For 8 crystals with the wurtzite structure, this entry gives band gap, volume per atom and lattice parameter c as obtained from PBEsol+D3 calculations in GPAW.

```
crystal,band gap (eV),volume per atom (Å³),c (Å)
GaN,1.81,11.70,5.2350
InN,0.00,15.21,5.6894
BeSe,3.02,16.67,5.9421
LiBr,4.83,23.68,6.4389
GaAs,0.50,22.64,6.5812
MgSe,2.63,25.34,6.6751
ZnTe,1.46,26.99,6.9559
InSb,0.00,33.69,7.4953
```

In most cases, a crystal whose lattice parameter c is larger also has a larger volume per atom. Compared with LiBr, GaAs has a larger lattice parameter c, 6.5812 Å against 6.4389 Å. Even so, its volume per atom of 22.64 Å³ is smaller than that of LiBr, 23.68 Å³. Of the crystals listed, InSb has the largest lattice parameter c, 7.4953 Å, and GaN the smallest, 5.2350 Å. Measured band gaps are usually larger than those calculated with PBEsol+D3.